The table lists the formation energy, mean nearest-neighbour distance and density of 19 crystals that contain tungsten, calculated with r2SCAN in VASP. The mean atomic mass column follows directly from each formula.

\begin{tabular}{lrrrrr}
\hline
crystal & structure & formation energy (eV/atom) & mean nearest-neighbour distance (Å) & density (g/cm³) & mean atomic mass (u) \\
\hline
HfWO5 & I4mm & -2.7909 & 1.8673 & 5.473 & 63.2 \\
Ba2WTeO8 & I-4 & -2.4148 & 1.9651 & 5.840 & 59.5 \\
WMoP2O10 & P4mm & -2.2768 & 1.6298 & 5.189 & 35.8 \\
CrW3O12 & Cm & -2.0643 & 1.7565 & 6.017 & 49.7 \\
InAgW2O8 & P2/c & -1.9857 & 1.9094 & 7.863 & 59.9 \\
TaIr2WO8 & Cmm2 & -1.7853 & 1.9616 & 10.703 & 73.1 \\
WGeO4 & P4/mmm & -1.5353 & 2.0995 & 9.216 & 53.4 \\
Ru3WO8 & Pmmm & -1.4441 & 1.9536 & 7.938 & 51.3 \\
TiW2CN2 & P-6m2 & -0.8736 & 2.1625 & 12.533 & 75.9 \\
TiNbWC3 & P3m1 & -0.5633 & 2.1869 & 9.425 & 60.1 \\
WSnSeS3 & Ima2 & -0.4593 & 2.4431 & 5.495 & 79.6 \\
TiW2MoSi5 & Cm & -0.2847 & 2.5995 & 8.598 & 72.4 \\
WMo3C4 & Pmm2 & -0.2137 & 2.1934 & 10.373 & 65.0 \\
AlOs2W & Heusler & -0.2095 & 2.6491 & 17.152 & 147.8 \\
ZrTa2WSi4 & Pmm2 & -0.2063 & 2.6103 & 9.595 & 93.7 \\
WSnTe2Se2 & P-1 & -0.1762 & 2.6436 & 6.745 & 119.3 \\
HfNbW2Mo2 & Imm2 & -0.0593 & 2.8004 & 13.010 & 138.5 \\
WCS & C2/m & 0.2874 & 2.0700 & 10.618 & 76.0 \\
HfW & R-3m & 0.4710 & 2.9591 & 16.136 & 181.2 \\
\hline
\end{tabular}

Where the mean atomic mass is higher, the mean nearest-neighbour distance is mostly larger too. HfWO5 goes against this: its mean atomic mass is higher than that of WGeO4 (63.2 u against 53.4 u), yet its mean nearest-neighbour distance is smaller (1.8673 Å against 2.0995 Å).

The largest mean nearest-neighbour distance in the table belongs to HfW (2.9591 Å), the smallest to WMoP2O10 (1.6298 Å). The mean atomic mass hardly separates TaIr2WO8 (73.1 u) from TiW2MoSi5 (72.4 u). Their mean nearest-neighbour distance does: 1.9616 Å against 2.5995 Å.